The following table covers 15 crystals of three elements. It shows their calculated densities of states near the Fermi level, obtained with PBEsol+SOC in VASP 6.6.1. Keep in mind where the structures come from. They were relaxed earlier with PBEsol. The mean atomic mass is listed for reference. It was not computed. It is fixed by the formula.

| crystal | DOS within 0.2 eV of the Fermi level (states/eV per atom) | mean atomic mass (u) |
|---|---|---|
| SiGeSn2 (Pmm2) | 0.1 | 84.53 |
| SrZnO2 (P4/mmm) | 0.1 | 46.25 |
| Lu2CuO4 (I4/mmm) | 0.1 | 68.21 |
| SiGe2Pb (R3m) | 0.1 | 95.14 |
| BaNbO3 (cubic perovskite) | 0.2 | 55.65 |
| LuGa5Co (P4/mmm) | 0.3 | 83.22 |
| ScWO4 (Cmmm) | 0.3 | 48.80 |
| BaPbO3 (R3m) | 0.4 | 78.51 |
| BaCo2Ge2 (I4/mmm) | 0.4 | 80.09 |
| LaCo2B2 (I4/mmm) | 0.4 | 55.68 |
| BaFe2P2 (I4/mmm) | 0.5 | 62.19 |
| PdIrGe (P6_3/mmc) | 0.6 | 123.76 |
| MnNiGe (P6_3/mmc) | 0.7 | 62.09 |
| Co2NiAg (P4/mmm) | 1.4 | 71.11 |
| Co2ReSi (Heusler) | 1.7 | 83.04 |

Take SiGeSn2 and Co2ReSi. By mean atomic mass they are almost twins, at 84.53 u and 83.04 u. By density of states near the Fermi level they differ clearly, at 0.1 states/eV per atom and 1.7 states/eV per atom. In this table, knowing the mean atomic mass of a crystal tells you little about its density of states near the Fermi level. The two are not clearly linked.